## Computed values for films that contain tungsten: ionisation energy, mean nearest-neighbour distance and minimum direct gap

This table gives 14 films that contain tungsten and their ionisation energy, mean nearest-neighbour distance and minimum direct gap. All values come from PBEsol calculations run in the unnamed plane-wave code.

```
crystal          crystal structure    film  ionisation energy (eV)  mean nearest-neighbour distance (Å)  minimum direct gap (eV)
WO3(100)                    P4/ncc   7.9 Å                   8.541                               1.7725                    1.920
WSiC2(11-20)                  P3m1   4.6 Å                   4.888                               1.8753                    0.277
SrW2O6(010)                   C2/m  13.2 Å                   5.964                               1.9336                    1.464
WPbO4(001)                  I4_1/a  14.9 Å                   7.070                               1.9159                    3.173
WMoSi2C4(11-20)               P3m1   4.6 Å                   4.887                               1.8728                    0.282
RuWO4(001)                 P-42_1m   5.7 Å                   5.295                               1.8338                    0.514
WSiO4(110)                  I4_1md   6.5 Å                   4.753                               1.7133                    0.356
Ta2WMoN4(010)                   Cm   6.1 Å                   3.945                               1.9531                    0.214
TiWO5(100)                  Pmn2_1   5.7 Å                   7.054                               1.7810                    2.267
CaWO4(101)                  I4_1/a   9.5 Å                   6.144                               1.8754                    4.309
AlWO4(110)                    C2/m   9.7 Å                   5.398                               1.8602                    1.021
TiWO4(100)                    Imm2   8.0 Å                   3.531                               1.8220                    0.362
WTeO6(10-10)                   R-3   7.3 Å                   7.895                               1.8120                    1.047
WPbS4(001)                  I4_1/a  11.6 Å                   6.082                               2.3116                    0.920
```

CaWO4(101) has the largest minimum direct gap in the table (4.309 eV). The smallest belongs to Ta2WMoN4(010) (0.214 eV). The minimum direct gap and the ionisation energy tend to rise together. A larger minimum direct gap usually goes with a higher ionisation energy. CaWO4(101) goes against this tendency when set beside WO3(100). Its minimum direct gap is larger (4.309 eV against 1.920 eV). Its ionisation energy is lower (6.144 eV against 8.541 eV). The comparison of TiWO4(100) with WSiC2(11-20) also runs against the tendency. The minimum direct gap of TiWO4(100) is 0.362 eV, and that of WSiC2(11-20) is 0.277 eV. The ionisation energy of TiWO4(100), however, is lower, at 3.531 eV compared with 4.888 eV. The table holds 3 crystals that contain silicon. The mean minimum direct gap is 0.305 eV for these and 1.565 eV for the rest.